### Table of layer spacing, mean nearest-neighbour distance and energy above the bulk for sheets that contain selenium

Here you find 11 sheets that contain selenium. For each of them, the layer spacing, mean nearest-neighbour distance and energy above the bulk were calculated with PBE+D3(BJ) in SIESTA 5.4.2, and the table shows the results.

| crystal | form | layer spacing (Å) | mean nearest-neighbour distance (Å) | energy above the bulk (J/m²) |
|---|---|---|---|---|
| Sb2Te2Se | 3 layers | 9.8661 | 3.0090 | 0.512 |
| BiAsTe2Se | 2 layers | 9.7898 | 2.9470 | 0.501 |
| BiSbTeSe2 | 2 layers | 9.6777 | 2.9347 | 0.477 |
| GeSeS | 4 layers | 5.8561 | 2.5065 | 0.454 |
| Sn3Se5S | 2 layers | 5.9127 | 2.6970 | 0.442 |
| SnSe2 | 3 layers | 6.0454 | 2.7593 | 0.396 |
| SnSeS | 2 layers | 5.9329 | 2.6570 | 0.383 |
| InSe | 2 layers | 8.3454 | 2.6818 | 0.364 |
| Ga2SeS | 4 layers | 7.7779 | 2.4311 | 0.339 |
| GaInSe2 | 2 layers | 8.2261 | 2.5345 | 0.326 |
| GaSe | 2 layers | 8.0105 | 2.4827 | 0.324 |

- Of all crystals in the table, Sb2Te2Se has the highest energy above the bulk (0.512 J/m²), and GaSe has the lowest energy above the bulk (0.324 J/m²).
- The mean nearest-neighbour distance and the energy above the bulk tend to move together in this table, although not every pair of crystals follows the pattern.
- Not every pair fits. Take InSe (mean nearest-neighbour distance 2.6818 Å, energy above the bulk 0.364 J/m²) and GeSeS (mean nearest-neighbour distance 2.5065 Å, energy above the bulk 0.454 J/m²): InSe has the larger mean nearest-neighbour distance, yet its energy above the bulk is lower.
- Among the crystals in the table, 3 contain tellurium. Their mean energy above the bulk is 0.497 J/m², compared with 0.379 J/m² for all others.